Fermi velocity and mean nearest-neighbour distance for a set of crystals of two elements

Using SIESTA 5.4.2 with vdW-DF-C09, we calculated the Fermi velocity and mean nearest-neighbour distance of 8 crystals of two elements. The results are tabulated here.

```
crystal            mean Fermi velocity (×10⁵ m/s)  mean nearest-neighbour distance (Å)
GaBi (rock salt)                            12.62                               2.9760
InSb (R-3m)                                  9.75                               3.0435
ScS (rock salt)                              7.58                               2.5812
BaSi2 (CdI2 type)                            5.85                               2.7246
ZrRh (CsCl type)                             5.61                               2.8234
BaSi2 (P6/mmm)                               5.42                               2.7572
MoC (zinc blende)                            3.81                               2.0207
VS2 (CdI2 type)                              3.35                               2.3401
```

Fermi velocities range from 3.35 ×10⁵ m/s for VS2 to 12.62 ×10⁵ m/s for GaBi. Where the Fermi velocity is higher, the mean nearest-neighbour distance is usually larger too. For ScS and ZrRh, the trend is reversed: 7.58 ×10⁵ m/s against 5.61 ×10⁵ m/s in Fermi velocity, but 2.5812 Å against 2.8234 Å in mean nearest-neighbour distance, so the mean nearest-neighbour distance of ScS is smaller.